**Computed minimum direct gaps of crystals that contain aluminium**

This table gives computed minimum direct gaps for 9 crystals that contain aluminium. The calculations used vdW-DF-cx as implemented in VASP. All structures had been relaxed with PBEsol before these calculations. We list the mean atomic mass for reference. It derives from the formula, not from the calculations.

| crystal | mean atomic mass (u) | minimum direct gap (eV) |
|---|---|---|
| GaAlSb2 (P-4m2) | 85 | 0.5 |
| GaAlSb2 (Cm) | 85 | 0.4 |
| Sr2TaAlO6 (P4/mmm) | 48 | 1.7 |
| LaYAl2O6 (R32) | 38 | 4.6 |
| GaAlN2 (R3m) | 31 | 2.7 |
| AlB2AsP2 (Imm2) | 31 | 0.3 |
| Al2GaN3 (Immm) | 28 | 2.9 |
| Sc3AlN4 (C2/m) | 27 | 1.3 |
| YAl7N8 (P4/mmm) | 24 | 0.4 |

The mean atomic mass and the minimum direct gap show no clear relation in this table. Among these crystals, the minimum direct gap is largest for LaYAl2O6 (4.6 eV). It is smallest for AlB2AsP2 (0.3 eV). Some of these crystals exist only on paper. The calculations do not show which of them can be made.